Crystals that contain nitrogen: calculated net spin moments per atom

Calculations with PBE in FLEUR supplied the net spin moments per atom shown here for 12 crystals that contain nitrogen. Unlike the other columns, the mean atomic mass comes directly from the formula, not from calculation.

\begin{tabular}{lrrr}
\hline
crystal & structure & net moment per atom (μB) & mean atomic mass (u) \\
\hline
GdN & rock salt & 3.5 & 85.6 \\
EuSnN2 & P3m1 & 1.7 & 74.7 \\
Co4N & Pm-3m & 1.3 & 49.9 \\
HfCrN2 & P4/mmm & 0.7 & 64.6 \\
MnMoN & I-4m2 & 0.7 & 55.0 \\
ZnCo3N & Pm-3m & 0.6 & 51.2 \\
VNi3N & Pm-3m & 0.5 & 48.2 \\
CrFeN2 & P3m1 & 0.4 & 34.0 \\
Zr2CrCN2 & P-3m1 & 0.4 & 45.7 \\
Li3FeN2 & Ibam & 0.2 & 17.4 \\
Mn3SnN & R-3m & 0.0 & 59.5 \\
TiCrCN & Cm & 0.0 & 31.5 \\
\hline
\end{tabular}

Net spin moment per atom and mean atomic mass tend to rise together here: where the net spin moment per atom is larger, the mean atomic mass is usually higher too. Consider VNi3N and Mn3SnN. Although the net spin moment per atom of VNi3N is larger (0.5 μB against 0.0 μB), its mean atomic mass is lower: 48.2 u against 59.5 u.